# Computed work function and density of states near the Fermi level of films with (11-20) faces that contain silicon

Calculations with LDA in SIESTA 5.4.2 give the work function and density of states near the Fermi level of 13 films with (11-20) faces that contain silicon. The table collects the results. Each structure had first been relaxed with a different method, PBEsol.

| crystal | crystal structure | film | work function (eV) | DOS within 0.2 eV of the Fermi level (states/eV per atom) |
|---|---|---|---|---|
| Mn2Co2SiGe(11-20) | P-6m2 | 7.9 Å | 4.853 | 0.95 |
| Ti2SiGe(11-20) | P-6m2 | 5.2 Å | 3.796 | 0.91 |
| NbInSi2(11-20) | R3m | 5.2 Å | 4.202 | 0.49 |
| Co2NiSi6(11-20) | P-3m1 | 3.8 Å | 4.747 | 0.49 |
| IrRuSi4(11-20) | R-3m | 7.7 Å | 4.931 | 0.48 |
| VSiC2(11-20) | R3m | 9.2 Å | 4.608 | 0.46 |
| Si3Ge2C(11-20) | P3m1 | 5.5 Å | 4.928 | 0.43 |
| CoNiIrSi6(11-20) | P3m1 | 3.9 Å | 4.827 | 0.43 |
| Si5Pb(11-20) | P3m1 | 6.0 Å | 4.727 | 0.39 |
| Si5Ge4C(11-20) | R3m | 5.6 Å | 4.803 | 0.33 |
| CaAl2Si2(11-20) | P-3m1 | 6.2 Å | 4.099 | 0.29 |
| NbSi2C3(11-20) | P3m1 | 7.9 Å | 4.304 | 0.26 |
| Si2GeC(11-20) | P3m1 | 8.5 Å | 4.473 | 0.17 |

Among these crystals, the density of states near the Fermi level of Mn2Co2SiGe(11-20) is highest, namely 0.95 states/eV per atom. That of Si2GeC(11-20) is lowest, namely 0.17 states/eV per atom. For these crystals, the density of states near the Fermi level and the work function appear to be unrelated. Consider the 5 crystals that contain carbon. Their mean density of states near the Fermi level is 0.33 states/eV per atom. The remaining crystals average 0.55 states/eV per atom.